Band gap and ionisation energy of sheets that contain chlorine

This table holds band gap and ionisation energy for 9 sheets that contain chlorine. The values come from rev-vdW-DF2 calculations in VASP.

| crystal | form | band gap (eV) | ionisation energy (eV) |
|---|---|---|---|
| CaCl2 | 2 layers | 5.45 | 8.161 |
| PbCl2 | parallel, Cl over Pb | 2.99 | 7.465 |
| WCl2O2 | 2 layers | 1.88 | 8.121 |
| MnCl2 | single layer | 1.53 | 6.419 |
| NiCl2O8 | 2 layers | 1.45 | 8.116 |
| GeSnPCl | 2 layers | 1.00 | 5.744 |
| NiCl2 | single layer | 0.96 | 6.648 |
| Ge2NCl | 2 layers | 0.91 | 5.704 |
| MoCl3 | single layer | 0.46 | 5.512 |

- CaCl2 has the largest band gap in the table (5.45 eV), and MoCl3 has the smallest (0.46 eV).
- As a rule, a larger band gap goes with a higher ionisation energy in this table.
- One exception: PbCl2 has a larger band gap than WCl2O2 (2.99 eV against 1.88 eV), while its ionisation energy is lower (7.465 eV against 8.121 eV).